### Outward shift of the neighbours and defect formation energy of point defects in crystals that contain silicon

Here are the calculated outward shift of the neighbours and defect formation energy of 8 point defects in crystals that contain silicon. Method: PBEsol, run in GPAW.

| crystal | crystal structure | defect | mean outward shift of neighbours (Å) | defect formation energy (eV) |
|---|---|---|---|---|
| Hf3Si3P8 | C2 | Hf-on-Si antisite (6-fold site), cell of 28 atoms | 0.13 | -1.724 |
| VPtSi | half-Heusler | V vacancy, cell of 23 atoms | 0.10 | 0.137 |
| WSi2 | I4/mmm | W-on-Si antisite, −0.5% biaxial strain in the (001) plane, cell of 27 atoms | 0.02 | 3.482 |
| SiC | P6_3mc | C vacancy (site 2 of 3), cell of 47 atoms | 0.00 | 3.928 |
| Ba2SiGe | Amm2 | Ba vacancy (next to 8 Ba, 4 Ge and 3 Si), cell of 27 atoms | -0.02 | 2.142 |
| LaAlSi | I4_1md | Si-on-Al antisite, cell of 30 atoms | -0.03 | 0.106 |
| CaSi2 | R-3m | Ca vacancy, cell of 23 atoms | -0.03 | 1.534 |
| SiGe2 | P3m1 | Si-on-Ge antisite (next to 3 Ge and 1 Si), +4.5% biaxial strain in the (0001) plane, cell of 24 atoms | -0.04 | -0.116 |

Knowing the outward shift of the neighbours of a crystal here does not tell much about its defect formation energy. The largest outward shift of the neighbours is found for the Hf-on-Si antisite in Hf3Si3P8 (0.13 Å), the smallest outward shift of the neighbours for the Si-on-Ge antisite in SiGe2 (-0.04 Å).

The defects are neutral. Their energies are for atoms exchanged with the pure elements.